Point defects in crystals that contain magnesium: calculated maximum gap near the Fermi level and maximum atomic spin moment

Consider the 10 point defects in crystals that contain magnesium in the table below, whose maximum gap near the Fermi level and maximum atomic spin moment have been obtained from r2SCAN calculations run in VASP. The crystal structures used here had been relaxed beforehand with another method, PBE.

| crystal | crystal structure | defect | max. gap near the Fermi level (eV) | max. spin moment of an atom (μB) |
|---|---|---|---|---|
| MgSiP2 | I-42d | P vacancy, cell of 31 atoms | 0.375 | 0.1 |
| MgZn4O5 | R-3m | Zn vacancy (site 1 of 2), cell of 39 atoms | 1.863 | 0.2 |
| MgHgS2 | R3m | As-doped, cell of 28 atoms | 0.939 | 0.2 |
| Sr2Li2Mg2O5 | P-3m1 | Sr vacancy, cell of 32 atoms | 4.254 | 0.2 |
| MgF2 | Imma | Bi-doped, cell of 24 atoms | 4.048 | 0.4 |
| Mg2B2O5 | P-1 | 12.5% Ga | 3.150 | 0.5 |
| Mg4SiGeO8 | Ima2 | Mg vacancy (site 3 of 4), cell of 27 atoms | 3.498 | 0.5 |
| LiMg6GaO8 | P4/mmm | Au-doped, cell of 32 atoms | 1.054 | 0.5 |
| MgNiO2 | R-3m | Ni vacancy, cell of 27 atoms | 2.065 | 1.5 |
| MgMn3F8 | Immm | F vacancy (site 3 of 3), cell of 23 atoms | 1.402 | 4.7 |

The maximum atomic spin moment does not follow the maximum gap near the Fermi level in any obvious way here.